# Change in volume per atom and distance to the site's neighbours across point defects in crystals that contain arsenic

The table below covers 19 point defects in crystals that contain arsenic. The change in volume per atom and distance to the site's neighbours in it were calculated with PBEsol, using VASP.

```
crystal,crystal structure,defect,change in volume (%),mean distance to neighbours (Å)
In2AsP,R3m,25% Si,-5.282,2.4608
Ga3SbAs2,Cm,8.33% Be,-2.710,2.3235
GaAs,wurtzite,12.5% Fe,-1.567,2.3444
CdSnAs2,I-42d,"Ga-doped, cell of 32 atoms",-1.543,2.4694
Al3Sb2As,P3m1,6.25% Si,-1.226,2.4378
Mg2AsBr,R3m,25% S,-1.089,2.4976
NiRhAs,P4/nmm,25% Zn,-0.523,2.4851
Al7Sb3As4,R3m,"Si-doped, cell of 42 atoms",-0.217,2.4617
TaAs,I4_1md,"Ge-doped, cell of 36 atoms",-0.038,2.6097
Ga6AsP2N3,P3m1,5.56% Mg,0.010,2.3854
Mg2AsI,P3m1,"11.1% Te, −0.75% biaxial strain in the (0001) plane",0.149,2.7708
MgSnAs2,R3m,"In-doped, cell of 28 atoms",0.948,2.6265
CdAs2,I4_122,"In-doped, cell of 24 atoms",1.187,2.7533
Ga5Sb2As3,R3m,"Sn-doped, cell of 30 atoms",1.309,2.5969
AlNi4As3,P-6m2,"Sn-doped, cell of 32 atoms",1.439,2.5093
Al2Ga3SbAs4,R3m,25% Se,1.793,2.5029
GaInAs2,P-4m2,25% Sn,1.851,2.6643
GaInAsP,P3m1,25% Sn,2.641,2.6965
Ga3In2As4P,I-4m2,25% Se,3.736,2.6342
```

For distance to the site's neighbours, the two ends are Mg2AsI with 11.1% Te at 2.7708 Å and Ga3SbAs2 with 8.33% Be at 2.3235 Å. So distance to the site's neighbours and change in volume per atom tend to rise together, and a larger distance to the site's neighbours generally means a larger change in volume per atom. Against the trend, Mg2AsI with 11.1% Te has a larger distance to the site's neighbours than Al2Ga3SbAs4 with 25% Se, 2.7708 Å against 2.5029 Å, and a change in volume per atom that is smaller, 0.149 % against 1.793 %. Another case of the same kind is Ga-doped CdSnAs2 next to Ga6AsP2N3 with 5.56% Mg. Here Ga-doped CdSnAs2 sits at 2.4694 Å in distance to the site's neighbours and Ga6AsP2N3 with 5.56% Mg at 2.3854 Å, so Ga-doped CdSnAs2 is the one whose distance to the site's neighbours is larger. Even so, Ga-doped CdSnAs2 has a change in volume per atom of -1.543 %, which is smaller than the 0.010 % of Ga6AsP2N3 with 5.56% Mg. Compare In2AsP with 25% Si and Ga-doped CdSnAs2. Their distance to the site's neighbours is nearly the same, 2.4608 Å and 2.4694 Å, but their change in volume per atom differs clearly, -5.282 % against -1.543 %.